The table below lists the volume per atom and density of 13 crystals that contain cadmium, all calculated with PET-OMAD-S in UPET.

<table>
<tr><th>crystal</th><th>volume per atom (Å³)</th><th>density (g/cm³)</th></tr>
<tr><td>CaCdS2O8 (Amm2)</td><td>12.4</td><td>3.845</td></tr>
<tr><td>Zn3CdO4 (P3m1)</td><td>12.8</td><td>6.050</td></tr>
<tr><td>CdHgO2 (R-3m)</td><td>16.3</td><td>8.784</td></tr>
<tr><td>Ti2CdPb (Imma)</td><td>18.9</td><td>9.114</td></tr>
<tr><td>Cd5HgSe6 (P-3m1)</td><td>22.4</td><td>7.636</td></tr>
<tr><td>CaZnCd (Ima2)</td><td>22.7</td><td>5.313</td></tr>
<tr><td>Zn2Cd4Se3S3 (Pm)</td><td>24.5</td><td>5.169</td></tr>
<tr><td>ZnCdTe2 (R-3m)</td><td>24.7</td><td>7.265</td></tr>
<tr><td>SrAl2CdSb (P3m1)</td><td>27.0</td><td>4.622</td></tr>
<tr><td>CdCu2SnTe4 (I-42m)</td><td>29.6</td><td>6.094</td></tr>
<tr><td>Cd4TeSe3 (P-43m)</td><td>29.6</td><td>5.709</td></tr>
<tr><td>Zn2CdHg7Te10 (P1)</td><td>33.1</td><td>7.323</td></tr>
<tr><td>CdSb2 (Pna2_1)</td><td>35.1</td><td>5.609</td></tr>
</table>

The density and the volume per atom do not appear to be connected in any evident way here. Mean atomic mass divided by volume per atom gives the density. Expressed in u and Å³, this quotient must be multiplied by 1.6605 to give g/cm³. Grouping by whether they contain mercury, we find a mean density of 7.914 g/cm³ for the 3 that do and 5.879 g/cm³ for those that do not.